Table of crystals of three elements with minimum direct gap and effective hole mass

Below are 8 crystals of three elements. The columns give their minimum direct gap and effective hole mass. These values come from rVV10 calculations in Quantum ESPRESSO. Before these calculations, the structures had been relaxed with PBE+D3(BJ). The mean atomic mass is a property of the formula. The calculations do not produce it.

| crystal | minimum direct gap (eV) | mean atomic mass (u) | hole mass (mₑ) |
|---|---|---|---|
| CaClF (P3m1) | 4.875 | 32 | 2.21 |
| Al4Se3S (P3m1) | 2.151 | 47 | 0.44 |
| ZrSnS4 (P3m1) | 1.466 | 56 | 0.84 |
| GaInS2 (R3m) | 0.804 | 62 | 0.26 |
| HfSnS4 (P3m1) | 1.528 | 71 | 0.86 |
| Mo4Se7S (Pm) | 1.032 | 81 | 0.91 |
| HfPtS4 (P2/m) | 0.923 | 84 | 0.57 |
| In4Se3S (P3m1) | 0.340 | 91 | 0.12 |

- The largest effective hole mass belongs to CaClF, with 2.21 mₑ. The smallest belongs to In4Se3S, with 0.12 mₑ.
- Crystals with a larger minimum direct gap mostly have a larger effective hole mass as well. This is a tendency, not a strict rule.
- Al4Se3S and Mo4Se7S go against this tendency. Al4Se3S has the larger minimum direct gap, 2.151 eV against 1.032 eV. Yet its effective hole mass is smaller, 0.44 mₑ against 0.91 mₑ.